## How crystals of space group Ibam compare in formation energies

Calculations with PBE in VASP 6.6.1 supply the formation energies of 11 crystals of space group Ibam, which the following table sets side by side. The mean atomic mass does not come from the calculations. It follows directly from the chemical formula.

| crystal | mean atomic mass (u) | formation energy (eV/atom) |
|---|---|---|
| Sr2TeCl2 | 75 | −2.049 |
| Er2Ni3Si5 | 65 | −0.784 |
| KAuS5 | 57 | −0.347 |
| Tm2V5Rh3 | 90 | −0.197 |
| Er2MnC4 | 63 | −0.282 |
| Er2CoC4 | 63 | −0.296 |
| Tm2Co3Si5 | 66 | −0.766 |
| Nd2Al5Co3 | 60 | −0.423 |
| Er2Fe3Sn5 | 110 | −0.180 |
| Er2Ga5Ni3 | 86 | −0.599 |
| Nb2Cr4Ge5 | 69 | −0.156 |

This set of crystals reveals no clear connection between the mean atomic mass and the formation energy. Between Sr2TeCl2, at −2.049 eV/atom, and Nb2Cr4Ge5, at −0.156 eV/atom, lie the formation energies of all the other crystals.